Calculated effective electron mass, formation energy and longitudinal speed of sound for crystals that contain copper

We ran r2SCAN calculations in the unnamed code for 11 crystals that contain copper. The table gives the resulting effective electron mass, formation energy and longitudinal speed of sound for each of them.

| crystal | structure | electron mass (mₑ) | formation energy (eV/atom) | longitudinal speed of sound (km/s) |
|---|---|---|---|---|
| GaInCu2O4 | P-3m1 | 0.5 | -1.364 | 5.81 |
| GaCdCuS3 | Cm | 0.1 | -0.721 | 4.88 |
| AlGaCu2O4 | P-3m1 | 0.6 | -1.890 | 7.02 |
| TaCu3S4 | I-42m | 0.5 | -0.682 | 4.57 |
| Cu3AgSO | R3m | 0.6 | -0.310 | 3.56 |
| GaCd2CuS4 | I-42m | 0.1 | -0.754 | 4.71 |
| ScInCu2O4 | P-3m1 | 0.5 | -1.962 | 6.08 |
| Ga2CuPS2 | I-4m2 | 0.2 | -0.645 | 5.79 |
| LaInCu2O4 | C2/m | 0.5 | -1.850 | 5.18 |
| ScGaCu2O4 | P-3m1 | 0.5 | -2.024 | 6.55 |
| Rb2CuAuO2 | C2/m | 1.0 | -0.982 | 2.53 |

The highest longitudinal speed of sound in the table belongs to AlGaCu2O4, with 7.02 km/s, and the lowest to Rb2CuAuO2, with 2.53 km/s. The longitudinal speed of sound and the formation energy tend to move in opposite directions: where the longitudinal speed of sound is higher, the formation energy is usually lower. This does not hold for Ga2CuPS2 and Rb2CuAuO2. The longitudinal speed of sound of Ga2CuPS2 is higher (5.79 km/s against 2.53 km/s), but its formation energy of -0.645 eV/atom is higher than the -0.982 eV/atom of Rb2CuAuO2. Among the entries, 6 crystals contain gallium. Their longitudinal speed of sound averages 5.79 km/s, and that of the other crystals 4.38 km/s. Compare GaInCu2O4 and Ga2CuPS2: with a longitudinal speed of sound of 5.81 km/s and 5.79 km/s, they are very close, yet the formation energy is -1.364 eV/atom for one and -0.645 eV/atom for the other.